Calculated outward shift of the neighbours and gap between filled and empty levels of point defects in crystals that contain carbon

In this experiment the outward shift of the neighbours and gap between filled and empty levels of 6 point defects in crystals that contain carbon were computed with PBE, and VASP was used for all runs. The table collects the results.

```
crystal  crystal structure                                                                                      defect  mean outward shift of neighbours (Å)  gap between filled and empty levels (eV)
SiC2                  P3m1  Si-on-C antisite (site 3 of 4), −1.2% biaxial strain in the (0001) plane, cell of 24 atoms                                  0.34                                       0.0
Si4SnC5              I-4m2                                            Si-on-C antisite (site 1 of 3), cell of 50 atoms                                  0.26                                       1.0
SiC                 P6_3mc                                                   C vacancy (site 1 of 2), cell of 31 atoms                                  0.04                                       0.1
KCaCO3F              P-6m2                                                                Ca vacancy, cell of 27 atoms                                  0.12                                       0.2
LiC                   Immm                                                                Li vacancy, cell of 31 atoms                                  0.07                                       0.0
Si2GeC3               P3m1                                                                Ge vacancy, cell of 23 atoms                                  0.17                                       0.0
```

The gap between filled and empty levels and the outward shift of the neighbours show no clear relation in this table.